# Table of band gaps for crystals that contain hafnium

In the table, 14 crystals that contain hafnium are given with their band gaps, which were obtained from SCAN calculations in GPAW. Prior to these calculations, the structures were relaxed with PBE. The mean atomic mass is derived from the formula of each crystal rather than calculated.

| crystal | structure | mean atomic mass (u) | band gap (eV) |
|---|---|---|---|
| SrCaHf2O6 | P4/mmm | 58 | 4.227 |
| Zr3HfSe8 | P-4m2 | 90 | 0.705 |
| ZrHf2Ti3H6 | Pm | 50 | 0.000 |
| ZrHf2NbO8 | P-4m2 | 56 | 0.000 |
| CaLiLaHf3O9 | P3m1 | 58 | 4.114 |
| HfO2 | P4_2/nmc | 70 | 5.113 |
| HfGe | P-3m1 | 126 | 0.000 |
| HfTi3O8 | Cmmm | 38 | 2.317 |
| SrHfO3 | I4/mcm | 63 | 4.557 |
| HfTiO4 | P-4m2 | 48 | 2.824 |
| Hf2GeO6 | C2 | 58 | 4.790 |
| HfSi | Pnma | 103 | 0.000 |
| HfRu2N3 | P-3m1 | 70 | 0.000 |
| ZrHf2SiO8 | P-4m2 | 50 | 2.261 |

A mean band gap of 3.356 eV is found for the 9 crystals that contain oxygen, compared with 0.141 eV for the rest. No clear relation between band gap and mean atomic mass is seen in this table.